The defect formation energy, outward shift of the neighbours and maximum shift of a host atom given here for 15 point defects in crystals that contain tellurium are results of MACE-MPA-0 calculations carried out with MACE 0.3.16.

| crystal | crystal structure | defect | defect formation energy (eV) | mean outward shift of neighbours (Å) | max. shift of a host atom (Å) |
|---|---|---|---|---|---|
| SnTe | rock salt | Te vacancy, cell of 31 atoms | 1.130 | -0.248 | 0.65 |
| Hf2Te3S3 | – | Hf vacancy (7-fold site), sheet, cell of 31 atoms | 4.294 | -0.230 | 0.91 |
| GeTe | Cm | Ge-on-Te antisite, −1.6% biaxial strain in the (10-10) plane, cell of 32 atoms | 0.910 | -0.211 | 0.32 |
| Mg2TeS | P3m1 | Te vacancy, cell of 35 atoms | 3.109 | -0.204 | 0.88 |
| WTeSe | – | Te vacancy, sheet, cell of 35 atoms | 1.147 | -0.133 | 0.30 |
| Cd2TeSe | P-4m2 | Se-on-Te antisite, cell of 32 atoms | -0.311 | -0.127 | 0.13 |
| SnPbTe2 | C2/m | Pb vacancy, cell of 31 atoms | 0.911 | -0.001 | 0.18 |
| RuTe2 | Pa-3 | Ru vacancy, cell of 23 atoms | 0.443 | 0.025 | 0.03 |
| Mg2Cd2Te3Se | Pmmm | Cd-on-Mg antisite, cell of 32 atoms | 1.095 | 0.051 | 0.10 |
| Cd4Hg2Te5S | P3m1 | Hg-on-Te antisite (site 4 of 5), cell of 36 atoms | 1.913 | 0.087 | 0.11 |
| Sn2TeS3 | Ima2 | S vacancy (site 1 of 2), cell of 23 atoms | 1.093 | 0.130 | 0.47 |
| Li2ZrTeO6 | R3 | O vacancy (3-fold site), cell of 39 atoms | 2.901 | 0.133 | 0.86 |
| PdPtTe2Se2 | Pm | Te-on-Pd antisite, cell of 24 atoms | 1.312 | 0.233 | 0.27 |
| HfTaTe2S2 | – | Te vacancy, sheet, cell of 35 atoms | 1.849 | 0.359 | 0.50 |
| In2TeC | R3m | In vacancy (3-fold site), cell of 27 atoms | 2.194 | 0.445 | 0.45 |

Crystals with a higher defect formation energy tend to have a larger maximum shift of a host atom as well. The Hg-on-Te antisite in Cd4Hg2Te5S does not follow this tendency. Compared with the S vacancy in Sn2TeS3, it has the higher defect formation energy (1.913 eV against 1.093 eV), but the smaller maximum shift of a host atom (0.11 Å against 0.47 Å). Averaged over the 3 crystals that contain cadmium, the maximum shift of a host atom is 0.11 Å. Over the other crystals it is 0.48 Å. Defect energies are given for neutral defects, with atoms exchanged with the pure elements.